# Table of formation energy and maximum atomic spin moment for crystals of space group Cmcm that contain oxygen

For each of 10 crystals of space group Cmcm that contain oxygen, the formation energy and maximum atomic spin moment were calculated with PBE+U using VASP and are given in the table below. Whether all listed crystals can be made is not established by these calculations. Some are known only on paper.

```
crystal	formation energy (eV/atom)	max. spin moment of an atom (μB)
BaLaNiO4	-2.608	1.5
Mg2VBiO6	-2.540	0.0
K3CoPdO4	-1.466	1.9
MgVFeO4	-2.303	3.7
Ba2V2O7	-2.768	0.0
VReO4	-2.235	1.8
GaNi2BiO5	-1.513	1.8
Rb3MnPdO4	-1.575	3.8
Ti2MnO5	-3.152	4.6
RbNaMnO3	-1.833	3.0
```

The extremes of formation energy are -1.466 eV/atom for K3CoPdO4 and -3.152 eV/atom for Ti2MnO5. The data give no clear link between the maximum atomic spin moment and the formation energy.